Elastic constant C44, elastic constant C11 and elastic constant C13: results for crystals that contain tellurium

This table holds elastic constant C44, elastic constant C11 and elastic constant C13 for 10 crystals that contain tellurium. The calculations used PBEsol as implemented in VASP.

```
crystal,structure,C44 (GPa),C11 (GPa),C13 (GPa)
Al2Te3,R-3c,22,98,36
RbTlTe2,P6_3/mmc,9,31,17
Pb3Te2Se,P-6m2,32,62,36
TlCuTe2,I-42d,23,59,38
Zn3HgTe2S2,P3m1,15,79,36
Zn2HgTe2Se,I-4m2,28,84,43
CdPb3Te4,R-3m,24,72,38
Zn3Te2Se,I-4m2,33,96,44
RbBiTe2,R-3m,18,50,19
KNaAl2Te4,I422,13,34,10
```

The elastic constant C11 and the elastic constant C13 mostly go together: a higher elastic constant C11 usually means a higher elastic constant C13. Al2Te3 is an exception. Its elastic constant C11 is higher than that of TlCuTe2 (98 GPa against 59 GPa), but its elastic constant C13 is lower (36 GPa against 38 GPa). The mean elastic constant C11 is 86 GPa for the 3 crystals that contain zinc and 58 GPa for the rest. Across the table, the elastic constant C11 ranges from 31 GPa for RbTlTe2 to 98 GPa for Al2Te3.